Computed formation energy and effective hole mass across crystals of space group Cm

For 7 crystals of space group Cm we calculated the formation energy and effective hole mass with LDA in SIESTA, and the results are in the table below.

```json
[
  {"crystal": "Ga2In2SeS3", "formation energy (eV/atom)": -0.6351, "hole mass (mₑ)": 0.24},
  {"crystal": "ScAlGa2O6", "formation energy (eV/atom)": -3.0281, "hole mass (mₑ)": 5.02},
  {"crystal": "ZnPb3Se2S2", "formation energy (eV/atom)": -0.4463, "hole mass (mₑ)": 0.56},
  {"crystal": "B2PN", "formation energy (eV/atom)": -0.6297, "hole mass (mₑ)": 0.49},
  {"crystal": "ScAl2GaN4", "formation energy (eV/atom)": -1.7179, "hole mass (mₑ)": 2.21},
  {"crystal": "AlBN2", "formation energy (eV/atom)": -1.3959, "hole mass (mₑ)": 0.87},
  {"crystal": "Mg2ZnCdS4", "formation energy (eV/atom)": -1.1581, "hole mass (mₑ)": 0.50}
]
```

In terms of effective hole mass, Ga2In2SeS3 sits at the low end with 0.24 mₑ and ScAlGa2O6 at the high end with 5.02 mₑ. There is a rough trend that the formation energy is lower where the effective hole mass is larger. The trend breaks for ZnPb3Se2S2 and Ga2In2SeS3. ZnPb3Se2S2 has an effective hole mass of 0.56 mₑ and Ga2In2SeS3 one of 0.24 mₑ, yet the formation energy is −0.4463 eV/atom for ZnPb3Se2S2 and −0.6351 eV/atom for Ga2In2SeS3, so higher for ZnPb3Se2S2. Crystals that contain aluminium (3 of them) have a mean effective hole mass of 2.70 mₑ, compared with 0.45 mₑ for the others.